We report formation energy and density of 17 crystals of space group Cm that contain selenium, all computed with r2SCAN+D3(BJ) using VASP.

\begin{tabular}{lrr}
\hline
crystal & formation energy (eV/atom) & density (g/cm³) \\
\hline
HfSeS & -1.7267 & 6.743 \\
Hf2TeSe3 & -1.4127 & 7.473 \\
W3SeS5 & -0.9179 & 7.918 \\
Al4Se3S & -0.8681 & 3.252 \\
Ti2Sn3Se5S5 & -0.8476 & 4.795 \\
Ga6Se5S & -0.6999 & 4.875 \\
Al6Te2Se3S & -0.6978 & 3.531 \\
Ga2In2Se3S & -0.6731 & 5.066 \\
W4Se7S & -0.6565 & 9.010 \\
Ga2InSe3 & -0.6539 & 5.199 \\
Ga6TeSe5 & -0.6243 & 5.098 \\
GaIn5Te3Se3 & -0.5376 & 5.471 \\
AlGa2Tl3TeSe5 & -0.4734 & 6.300 \\
Bi3SbSe4S2 & -0.4069 & 6.805 \\
Bi3SbTe2Se2S2 & -0.3578 & 6.857 \\
Bi3SbTe3SeS2 & -0.3065 & 6.947 \\
Bi2As4Te8Se & -0.0810 & 6.758 \\
\hline
\end{tabular}

Bi2As4Te8Se has the highest formation energy (−0.0810 eV/atom), HfSeS the lowest (−1.7267 eV/atom). The density appears unrelated to the formation energy within this set.